Computed values of mean nearest-neighbour distance and density for crystals of space group I4mm that contain rhodium

The mean nearest-neighbour distance and density of 8 crystals of space group I4mm that contain rhodium were calculated with PET-OMat-S by means of UPET. The values are reported in the table below. The mean atomic mass is included for comparison. It is obtained from the formula rather than from the calculations.

| crystal | mean atomic mass (u) | mean nearest-neighbour distance (Å) | density (g/cm³) |
|---|---|---|---|
| SmInRh2Bi | 136 | 2.77 | 9.82 |
| LaRhSn3 | 120 | 2.76 | 7.75 |
| LaRhGe3 | 92 | 2.60 | 7.53 |
| EuRhGe3 | 95 | 2.60 | 7.82 |
| CoRhRu | 88 | 2.57 | 11.31 |
| LaRhSi3 | 65 | 2.54 | 5.97 |
| NiCuRh | 75 | 2.54 | 10.07 |
| BaSrRhO4 | 56 | 2.19 | 6.23 |

Among the crystals listed, SmInRh2Bi has the largest mean nearest-neighbour distance, at 2.77 Å, whereas the smallest mean nearest-neighbour distance, 2.19 Å, belongs to BaSrRhO4. The mean nearest-neighbour distance and the mean atomic mass are broadly related in the same sense, a larger mean nearest-neighbour distance usually going with a higher mean atomic mass. In the series LaRhSi3 2.54 Å, LaRhGe3 2.60 Å, LaRhSn3 2.76 Å, in which a single element is replaced by the next one down its group, the mean nearest-neighbour distance rises at each step.